Calculated change in volume per atom and density of states near the Fermi level of point defects in crystals that contain molybdenum

Using the unnamed code with PBEsol, we calculated the change in volume per atom and density of states near the Fermi level of 11 point defects in crystals that contain molybdenum. The table summarizes the values.

| crystal | crystal structure | defect | change in volume (%) | DOS within 0.4 eV of the Fermi level (states/eV per atom) |
|---|---|---|---|---|
| MoSeO | P2_13 | 12.5% In | 3.59 | 0.722 |
| NiMoP | P-62m | 11.1% As | 1.11 | 0.662 |
| GaMo2C | P6_3/mmc | Cd-doped, cell of 32 atoms | 0.94 | 0.572 |
| MoN | P6_3mc | Hf-doped, cell of 48 atoms | 0.65 | 0.416 |
| Ru7Mo | Cmm2 | Ta-doped, cell of 32 atoms | 0.51 | 0.817 |
| W3Mo2N5 | Cm | 11.1% Ta | 0.39 | 0.499 |
| Sr2TiMoO6 | I4/m | Fe-doped, cell of 40 atoms | 0.05 | 0.290 |
| NbMoN2 | P-6m2 | Ta-doped, cell of 32 atoms | 0.01 | 0.402 |
| Ga2Mo2C | P6_3/mmc | 6.25% V | -0.78 | 0.437 |
| Mo5SiB2 | I4/mcm | 5% Cr | -1.07 | 0.638 |
| TaCo3Ni3Mo | Amm2 | V-doped, cell of 32 atoms | -1.14 | 0.814 |

Knowing the density of states near the Fermi level of a crystal in this table says little about its change in volume per atom. The largest change in volume per atom in the table belongs to MoSeO with 12.5% In (3.59 %), and the smallest belongs to V-doped TaCo3Ni3Mo (-1.14 %).